# Computed mean nearest-neighbour distance, maximum zone-centre phonon frequency without LO shift and minimum optical phonon frequency of crystals that contain copper

Using the unnamed code and r2SCAN, we determined the mean nearest-neighbour distance, maximum zone-centre phonon frequency without LO shift and minimum optical phonon frequency of 9 crystals that contain copper. The table summarizes these results.

| crystal | structure | mean nearest-neighbour distance (Å) | max. phonon at Γ, no LO shift (cm⁻¹) | min. optical phonon at Γ (cm⁻¹) |
|---|---|---|---|---|
| GaCu2BS4 | I-42m | 2.08 | 636 | 101.15 |
| Cu3PS4 | Pmn2_1 | 2.16 | 497 | 67.65 |
| TiCdCu2S4 | I-42m | 2.33 | 411 | 62.27 |
| Cu2S | P4_32_12 | 2.27 | 324 | 51.33 |
| TiNbCu2 | Pmmm | 2.65 | 271 | 128.13 |
| NiCu2 | fluorite | 2.34 | 266 | 184.63 |
| CuAuSn2 | P-6m2 | 2.65 | 224 | 47.18 |
| Zn2GaCuTe4 | I-42m | 2.60 | 201 | 58.40 |
| TaCu2W | Heusler | 2.64 | 179 | 111.25 |

The highest minimum optical phonon frequency in the table was found for NiCu2, at 184.63 cm⁻¹, and the lowest for CuAuSn2, at 47.18 cm⁻¹. No clear relation between the mean nearest-neighbour distance and the minimum optical phonon frequency was found in this table. For CuAuSn2 and TaCu2W, the mean nearest-neighbour distance was almost equal (2.65 Å against 2.64 Å), whereas the minimum optical phonon frequency differed clearly (47.18 cm⁻¹ against 111.25 cm⁻¹).